Here we look at 11 films with (0001) faces. For each of them the table gives the work function and mean nearest-neighbour distance, calculated with r2SCAN in the unnamed plane-wave code.

| crystal | crystal structure | film | work function (eV) | mean nearest-neighbour distance (Å) |
|---|---|---|---|---|
| Ni3S2(0001) | R32 | 7.1 Å | 5.4 | 2.204 |
| Pt2Si3(0001) | P6_3/mmc | 6.0 Å | 4.3 | 2.405 |
| Co(0001) | hcp | 14.1 Å | 5.0 | 2.427 |
| WSiGe(0001) | P3_212 | 8.9 Å | 4.3 | 2.497 |
| Cu(0001) | hcp | 10.3 Å | 4.8 | 2.520 |
| MoSiSn(0001) | P3_212 | 9.3 Å | 4.3 | 2.557 |
| Li2AgGe(0001) | R-3m | 14.4 Å | 2.7 | 2.575 |
| Ga3Pt2(0001) | P-3m1 | 5.3 Å | 4.7 | 2.578 |
| InCu2Sn2(0001) | – | 13 Å, In at the surface | 4.1 | 2.626 |
| MoPb2(0001) | P6_222 | 5.0 Å | 3.8 | 2.779 |
| ThCd3(0001) | P6_3/mmc | 9.8 Å | 3.5 | 3.057 |

Among the crystals in the table, ThCd3(0001) has the largest mean nearest-neighbour distance (3.057 Å), and Ni3S2(0001) has the smallest mean nearest-neighbour distance (2.204 Å). Crystals with a larger work function tend to have a smaller mean nearest-neighbour distance. An exception is Cu(0001). Its work function (4.8 eV) is larger than that of Pt2Si3(0001) (4.3 eV), while its mean nearest-neighbour distance (2.520 Å) is larger than that of Pt2Si3(0001) (2.405 Å).